This table holds mean nearest-neighbour distances for 8 crystals of space group Cm. The values come from PBE calculations run in VASP. Unlike the other columns, the mean atomic mass comes from the formula and was not calculated.

| crystal | mean atomic mass (u) | mean nearest-neighbour distance (Å) |
|---|---|---|
| ZnCdSn3Se5 | 93 | 2.7446 |
| Cd4TeSe3 | 102 | 2.7096 |
| SrHfAs6 | 89 | 2.6282 |
| Al3InB2As6 | 56 | 2.2668 |
| Zr4HfTiN6 | 56 | 2.2447 |
| HfTa3Nb2N6 | 83 | 2.1928 |
| InB4P5 | 31 | 2.0334 |
| Sc2In3BN6 | 44 | 1.9868 |

In most pairs, the crystal with the larger mean nearest-neighbour distance also has the higher mean atomic mass. The tendency does not hold for Al3InB2As6 and HfTa3Nb2N6. The mean nearest-neighbour distance of Al3InB2As6 is larger, at 2.2668 Å against 2.1928 Å, but its mean atomic mass is lower: 56 u against 83 u. The largest mean nearest-neighbour distance in the table belongs to ZnCdSn3Se5, at 2.7446 Å. At the other end is Sc2In3BN6, with 1.9868 Å.